## Calculated volume per atom, formation energy and minimum direct gap of crystals that contain sulfur

This table contains 11 crystals that contain sulfur and their volume per atom, formation energy and minimum direct gap, each calculated with PBE in VASP.

| crystal | volume per atom (Å³) | formation energy (eV/atom) | minimum direct gap (eV) |
|---|---|---|---|
| BiSbS3 (C2) | 29.0 | -0.2283 | 1.609 |
| GePbTeS (Pmmn) | 27.3 | -0.2713 | 0.492 |
| Si2GeSn3S12 (P1) | 26.2 | -0.3359 | 1.582 |
| Cd5HgS6 (Cm) | 26.2 | -0.5477 | 0.738 |
| Zn5Te2Se2S (R3m) | 25.2 | -0.5844 | 0.394 |
| Mg3Zn2Pb3S8 (C2/m) | 21.4 | -0.8083 | 1.415 |
| ZnBeS2 (P3m1) | 17.3 | -0.8703 | 3.107 |
| Mg2ZnS3 (Immm) | 17.5 | -1.1083 | 1.561 |
| Mg4TeSeS2 (R3m) | 26.6 | -1.1989 | 1.343 |
| Li6Hf2S7 (C2/c) | 18.6 | -1.4532 | 1.935 |
| Lu4S3O3 (Cm) | 20.5 | -2.6804 | 1.953 |

As a rule, though with exceptions, the crystals with a higher formation energy also have a larger volume per atom. The tendency does not hold for Zn5Te2Se2S and Mg4TeSeS2. The formation energy of Zn5Te2Se2S is higher, -0.5844 eV/atom against -1.1989 eV/atom, but its volume per atom, 25.2 Å³, is smaller than that of Mg4TeSeS2, 26.6 Å³.

It is not clear from such calculations that all of these crystals can be made, and some of them are purely hypothetical.